**Formation energy and density of crystals of space group C2/m**

The rows hold 12 crystals of space group C2/m. Their formation energy and density are calculated values, obtained with LDA in CP2K. The mean atomic masses need no calculation. The formulas fix them.

| crystal | mean atomic mass (u) | formation energy (eV/atom) | density (g/cm³) |
|---|---|---|---|
| Sc4AlN5 | 27.68 | −2.1960 | 4.436 |
| Sc3AlN4 | 27.23 | −2.1451 | 4.422 |
| Ga2O3 | 37.49 | −2.1263 | 5.991 |
| Sc2AlN3 | 26.49 | −2.0779 | 4.402 |
| Y2ScAlN4 | 38.22 | −1.9159 | 5.394 |
| Y6ScGaN8 | 47.51 | −1.8989 | 6.058 |
| Sc2AlGaN4 | 30.33 | −1.6516 | 5.150 |
| Bi4PIO4 | 105.78 | −0.8766 | 9.167 |
| TiSn2S6 | 53.07 | −0.7783 | 4.343 |
| NaIn3Ag2S6 | 64.63 | −0.6690 | 5.612 |
| Ti2SiGe | 49.11 | −0.5665 | 5.615 |
| Al2GaTe3 | 84.41 | −0.2783 | 5.785 |

Where the formation energy is higher, the mean atomic mass is mostly higher too. Exceptions exist. Take Ti2SiGe: its formation energy, −0.5665 eV/atom, is higher than that of Bi4PIO4, −0.8766 eV/atom. Yet its mean atomic mass, 49.11 u, is lower than that of Bi4PIO4, 105.78 u. Split the table. The 6 crystals that contain scandium average −1.9809 eV/atom in formation energy, the remaining ones −0.8825 eV/atom. The formation energy ranges from −2.1960 eV/atom for Sc4AlN5 to −0.2783 eV/atom for Al2GaTe3.